The lattice parameter a, density of states near the Fermi level, density and formation energy of crystals of space group Pm-3n

The table summarizes MS2 results from VASP for the lattice parameter a, density of states near the Fermi level, density and formation energy of 7 crystals of space group Pm-3n.

| crystal | a (Å) | DOS within 0.2 eV of the Fermi level (states/eV per atom) | density (g/cm³) | formation energy (eV/atom) |
|---|---|---|---|---|
| Ta3Ir | 5.110 | 0.42 | 18.297 | -0.48 |
| Ta3Pt | 5.130 | 1.16 | 18.156 | -0.43 |
| Ta3Rh | 5.110 | 0.49 | 16.069 | -0.33 |
| Ta3Pd | 5.134 | 1.05 | 15.934 | -0.17 |
| Ta3Ga | 5.129 | 1.38 | 15.077 | -0.12 |
| Nb3Ga | 5.165 | 1.46 | 8.398 | -0.22 |
| V3Ga | 4.743 | 1.69 | 6.929 | -0.23 |

Broadly, crystals with a higher density of states near the Fermi level tend to have a lower density. Still, there are departures from the trend, such as Ta3Pt and Ta3Rh. Here Ta3Pt has the higher density of states near the Fermi level, at 1.16 states/eV per atom against 0.49 states/eV per atom, while its density is higher, at 18.156 g/cm³ against 16.069 g/cm³. Taken as a group, the 3 crystals that contain gallium show a mean density of states near the Fermi level of 1.51 states/eV per atom. For the remaining crystals the mean is 0.78 states/eV per atom.